### Table of band gap and electron affinity for films that contain silicon

Calculations with r2SCAN in VASP 6.6.1 give the band gap and electron affinity of the 12 films that contain silicon shown in the table. All structures had been relaxed with PBE before these calculations were made.

```json
[
  {"crystal": "SiGe2Sn3C6(010)", "crystal structure": "Cm", "film": "15.3 Å", "band gap (eV)": 0.64, "electron affinity (eV)": 4.502},
  {"crystal": "Si4SO7(110)", "crystal structure": "–", "film": "12 Å, S at the surface", "band gap (eV)": 3.56, "electron affinity (eV)": 3.860},
  {"crystal": "Si2GeSn(11-20)", "crystal structure": "P3m1", "film": "4.1 Å, H-capped", "band gap (eV)": 3.03, "electron affinity (eV)": 2.610},
  {"crystal": "SnSiO4(010)", "crystal structure": "Cmmm", "film": "9.8 Å", "band gap (eV)": 1.67, "electron affinity (eV)": 5.641},
  {"crystal": "Si2Ge2SnC(010)", "crystal structure": "Cm", "film": "3.7 Å", "band gap (eV)": 0.93, "electron affinity (eV)": 4.089},
  {"crystal": "SiO2(110)", "crystal structure": "C222_1", "film": "4.4 Å", "band gap (eV)": 6.21, "electron affinity (eV)": 2.541},
  {"crystal": "MgSiN2(11-20)", "crystal structure": "P3m1", "film": "9.3 Å", "band gap (eV)": 2.10, "electron affinity (eV)": 2.787},
  {"crystal": "Si2C(100)", "crystal structure": "Imm2", "film": "9.7 Å", "band gap (eV)": 0.66, "electron affinity (eV)": 4.899},
  {"crystal": "SiCO4(110)", "crystal structure": "C222_1", "film": "13.5 Å", "band gap (eV)": 3.66, "electron affinity (eV)": 5.429},
  {"crystal": "SiGeO4(100)", "crystal structure": "P-42_1m", "film": "8.7 Å", "band gap (eV)": 3.46, "electron affinity (eV)": 5.392},
  {"crystal": "Si3GeC2(100)", "crystal structure": "Imm2", "film": "8.1 Å", "band gap (eV)": 0.41, "electron affinity (eV)": 4.957},
  {"crystal": "SiGe(100)", "crystal structure": "Pmma", "film": "9.9 Å, H-capped", "band gap (eV)": 1.34, "electron affinity (eV)": 3.367}
]
```

The electron affinity and the band gap show no clear relation in this table. The electron affinity is largest for SnSiO4(010) and smallest for SiO2(110), at 5.641 eV and 2.541 eV respectively. The mean electron affinity is 4.775 eV over the 5 crystals that contain carbon and 3.743 eV over the rest.